What follows is a table of 10 crystals that contain lutetium together with their minimum direct gaps. The values are not measured but calculated, using optB88-vdW as implemented in VASP 6.6.1. Before these calculations were made, the structures had been relaxed with a different method, PBEsol. Of the quantities in the table, only the mean atomic mass is not a calculated result, being given by the formula of each crystal.

```
crystal,structure,mean atomic mass (u),minimum direct gap (eV)
Lu2Pb2O7,C2/m,79.7,1.200
LuAgS2,I4_1/amd,86.7,2.597
Lu2NbVO8,I-4,51.8,2.722
BaLuIO2,Cmcm,94.2,2.920
LuYAl2O6,P4/mmm,41.4,3.687
LaLuO3,P3m1,72.4,3.797
LuAl2GaO6,C2/m,39.5,3.817
Lu2C2O7,C2/m,44.2,4.340
Lu2Si2O7,C2/m,47.1,4.830
LuScSi2O7,C2,35.3,4.884
```

The minimum direct gap broadly moves against the mean atomic mass, so that crystals whose mean atomic mass is higher tend to have a minimum direct gap that is smaller. The tendency does not hold everywhere. Compared with Lu2Pb2O7, BaLuIO2 has the higher mean atomic mass (94.2 u against 79.7 u) but a minimum direct gap that is larger, 2.920 eV against 1.200 eV. Of the crystals listed, LuScSi2O7 has the largest minimum direct gap, 4.884 eV, and Lu2Pb2O7 the smallest, at 1.200 eV.